The table below lists the electron affinity, minimum direct gap and ionisation energy of 13 films with (110) faces, all calculated with r2SCAN+D3(BJ) in VASP. The crystal structures had been relaxed with r2SCAN before these calculations.

```json
[
  {"crystal": "Na3BrCl2(110)", "crystal structure": "I4/mmm", "film": "8.6 Å", "electron affinity (eV)": 1.274, "minimum direct gap (eV)": 5.615, "ionisation energy (eV)": 6.8},
  {"crystal": "CsKF2(110)", "crystal structure": "P4/mmm", "film": "11.4 Å", "electron affinity (eV)": 0.302, "minimum direct gap (eV)": 5.235, "ionisation energy (eV)": 5.5},
  {"crystal": "Li2SiO3(110)", "crystal structure": "Cmc2_1", "film": "14.0 Å", "electron affinity (eV)": 1.035, "minimum direct gap (eV)": 5.066, "ionisation energy (eV)": 6.0},
  {"crystal": "NaH(110)", "crystal structure": "rock salt", "film": "8.5 Å", "electron affinity (eV)": 0.995, "minimum direct gap (eV)": 4.198, "ionisation energy (eV)": 4.2},
  {"crystal": "AlN(110)", "crystal structure": "zinc blende", "film": "12.4 Å", "electron affinity (eV)": 2.587, "minimum direct gap (eV)": 3.570, "ionisation energy (eV)": 5.8},
  {"crystal": "CsTlICl(110)", "crystal structure": "P4mm", "film": "3.4 Å", "electron affinity (eV)": 1.835, "minimum direct gap (eV)": 3.280, "ionisation energy (eV)": 5.1},
  {"crystal": "BaO2(110)", "crystal structure": "I4/mmm", "film": "16.0 Å", "electron affinity (eV)": 0.621, "minimum direct gap (eV)": 2.721, "ionisation energy (eV)": 3.3},
  {"crystal": "CuCl(110)", "crystal structure": "zinc blende", "film": "5.6 Å", "electron affinity (eV)": 3.716, "minimum direct gap (eV)": 1.990, "ionisation energy (eV)": 5.5},
  {"crystal": "AlAs(110)", "crystal structure": "zinc blende", "film": "18.1 Å", "electron affinity (eV)": 4.292, "minimum direct gap (eV)": 1.854, "ionisation energy (eV)": 5.6},
  {"crystal": "InAs(110)", "crystal structure": "zinc blende", "film": "6.5 Å", "electron affinity (eV)": 4.398, "minimum direct gap (eV)": 1.150, "ionisation energy (eV)": 5.1},
  {"crystal": "SnSeS(110)", "crystal structure": "Imma", "film": "10.6 Å", "electron affinity (eV)": 5.195, "minimum direct gap (eV)": 0.853, "ionisation energy (eV)": 6.0},
  {"crystal": "Mg2Si(110)", "crystal structure": "antifluorite", "film": "4.5 Å", "electron affinity (eV)": 3.035, "minimum direct gap (eV)": 0.847, "ionisation energy (eV)": 3.9},
  {"crystal": "Na3Sb(110)", "crystal structure": "Fm-3m", "film": "10.7 Å", "electron affinity (eV)": 2.682, "minimum direct gap (eV)": 0.675, "ionisation energy (eV)": 3.4}
]
```

In terms of electron affinity, CsKF2(110) sits at the low end with 0.302 eV and SnSeS(110) at the high end with 5.195 eV. On the whole, the minimum direct gap and the electron affinity move in opposite directions: a larger minimum direct gap tends to come with a smaller electron affinity.

Na3BrCl2(110) and BaO2(110) do not follow this. The minimum direct gap of Na3BrCl2(110) is larger (5.615 eV versus 2.721 eV), but its electron affinity of 1.274 eV is larger than the 0.621 eV of BaO2(110). AlAs(110) and Na3Sb(110) are a further case. With a minimum direct gap of 1.854 eV against 0.675 eV, AlAs(110) has the larger minimum direct gap, and still its electron affinity is larger: 4.292 eV for AlAs(110), 2.682 eV for Na3Sb(110).